We tabulate the mean nearest-neighbour distance, electron affinity, minimum direct gap and ionisation energy for 14 films with (100) faces. Every entry was calculated. The method is PBE, and the program is VASP.

```
crystal            crystal structure                   film  mean nearest-neighbour distance (Å)  electron affinity (eV)  minimum direct gap (eV)  ionisation energy (eV)
GeO2(100)                     rutile                  9.0 Å                                1.872                    6.39                    1.944                     8.3
TiGeO4(100)                     Cmmm                  6.5 Å                                1.844                    5.34                    2.429                     7.8
GaIn4As5(100)                   Imm2                  6.5 Å                                2.599                    4.40                    0.706                     4.9
Mg3Br4F2(100)                 I4/mmm                  3.9 Å                                2.257                    4.33                    2.425                     6.8
GaIn4As3P2(100)                 Imm2                  8.5 Å                                2.558                    4.09                    0.894                     5.0
Cd2HgTe3(100)                  I-4m2                  7.1 Å                                2.823                    4.05                    1.121                     5.2
In5AsP4(100)                    Imm2                  8.5 Å                                2.565                    4.03                    1.124                     5.2
AlIn2As3(100)                  I-4m2                  8.5 Å                                2.568                    3.99                    0.998                     5.0
Al2GaIn2Sb5(100)                Imm2                  9.1 Å                                2.721                    3.86                    0.890                     4.7
Pb3TeSe2(100)                   Immm                  8.9 Å                                2.924                    3.78                    0.824                     4.6
CdSb2(100)                    Pna2_1                 22.7 Å                                2.836                    3.73                    0.677                     4.4
ZnSiN2(100)                   Pna2_1                 13.2 Å                                1.786                    3.51                    2.002                     5.5
Sr2ZrSnO6(100)                  I4/m                  5.8 Å                                2.104                    2.42                    3.044                     5.4
Cs3Na6B3S2O7(100)                  –  9 Å, S at the surface                                1.969                    1.69                    1.866                     3.3
```

- GeO2(100) has the highest ionisation energy in the table, at 8.3 eV. Cs3Na6B3S2O7(100) has the lowest, at 3.3 eV.
- Crystals with a larger minimum direct gap mostly have a higher ionisation energy as well. This is a tendency, not a strict rule.
- Compare Sr2ZrSnO6(100) with GeO2(100). The minimum direct gap is larger for Sr2ZrSnO6(100), at 3.044 eV against 1.944 eV. The ionisation energy of Sr2ZrSnO6(100), 5.4 eV, is nevertheless lower than that of GeO2(100), 8.3 eV.
- Cs3Na6B3S2O7(100) and GaIn4As5(100) are also an exception. Cs3Na6B3S2O7(100) has the larger minimum direct gap, with 1.866 eV against 0.706 eV. Yet its ionisation energy is lower, with 3.3 eV against 4.9 eV.